### Crystals of three elements: computed lattice thermal conductivity at 300 K, band gap and maximum zone-centre phonon frequency without LO shift

Here are the calculated lattice thermal conductivity at 300 K, band gap and maximum zone-centre phonon frequency without LO shift for 16 crystals of three elements, obtained with r2SCAN in VASP.

| crystal | structure | lattice thermal conductivity at 300 K (W/(m K)) | band gap (eV) | max. phonon at Γ, no LO shift (cm⁻¹) |
|---|---|---|---|---|
| BaPdTe | I4_1md | 2 | 0.5 | 153 |
| Cd2TeS | P-4m2 | 5 | 0.9 | 231 |
| CsCdP | P4/nmm | 2 | 0.7 | 244 |
| CsMgSb | P4/nmm | 2 | 1.2 | 256 |
| MgIn2Se4 | I-42m | 6 | 1.5 | 284 |
| MgGa2Se4 | I-42m | 11 | 1.7 | 292 |
| Ga4BiP3 | P-43m | 20 | 0.3 | 331 |
| Mg2SeS | I-42d | 14 | 3.6 | 337 |
| Al5GaSb6 | P-4m2 | 41 | 1.3 | 343 |
| GaAlP2 | P-4m2 | 53 | 1.9 | 440 |
| Sr2CaO3 | P-3m1 | 8 | 3.8 | 478 |
| Al5GaP6 | P-4m2 | 52 | 1.9 | 491 |
| ScInN2 | I4_1/amd | 14 | 1.9 | 522 |
| Si4GeC3 | P-43m | 67 | 0.0 | 665 |
| GaAlN2 | I-42d | 97 | 3.4 | 730 |
| Al2GaN3 | P4/nmm | 22 | 3.0 | 830 |

There is a tendency for the maximum zone-centre phonon frequency without LO shift to be higher in crystals whose lattice thermal conductivity at 300 K is higher. An exception is Ga4BiP3: its lattice thermal conductivity at 300 K is higher than that of Sr2CaO3 (20 W/(m K) against 8 W/(m K)), yet its maximum zone-centre phonon frequency without LO shift is lower (331 cm⁻¹ against 478 cm⁻¹). Split the table by whether the crystals contain aluminium: the 5 that do average 53 W/(m K) in lattice thermal conductivity at 300 K, the others 14 W/(m K).